### Survey of densities of states near the Fermi level across crystals of space group I4/m

The table below lists the densities of states near the Fermi level of 8 crystals of space group I4/m, calculated with LDA in VASP. Structural relaxation was carried out beforehand with a different method, r2SCAN. The mean atomic mass given in the table is not a calculated quantity. It follows directly from the chemical formula.

```
crystal,mean atomic mass (u),DOS within 0.2 eV of the Fermi level (states/eV per atom)
Ni4Mo,66.1,1.027
Ir4W,190.5,0.838
Nb5Te4,108.3,0.639
Nb5Se4,86.7,0.574
Nb5S4,65.9,0.545
Sr2ZrRuO6,46.4,0.321
Sr2CuWO6,51.9,0.308
Sr2HfTaO6,63.1,0.213
```

A positive relation between mean atomic mass and density of states near the Fermi level is apparent. Crystals whose mean atomic mass is higher generally have a higher density of states near the Fermi level, though not in every case. Nb5Te4 and Ni4Mo go against this tendency. Nb5Te4 has the higher mean atomic mass of the two (108.3 u against 66.1 u). Yet its density of states near the Fermi level is lower: 0.639 states/eV per atom against 1.027 states/eV per atom. In the sequence Nb5S4 0.545 states/eV per atom, Nb5Se4 0.574 states/eV per atom, Nb5Te4 0.639 states/eV per atom, only one element changes, descending one group of the periodic table, and each step raises the density of states near the Fermi level. With mean atomic mass values of 66.1 u and 65.9 u, Ni4Mo and Nb5S4 are almost indistinguishable in this respect, whereas their density of states near the Fermi level values, 1.027 states/eV per atom and 0.545 states/eV per atom, are clearly distinct.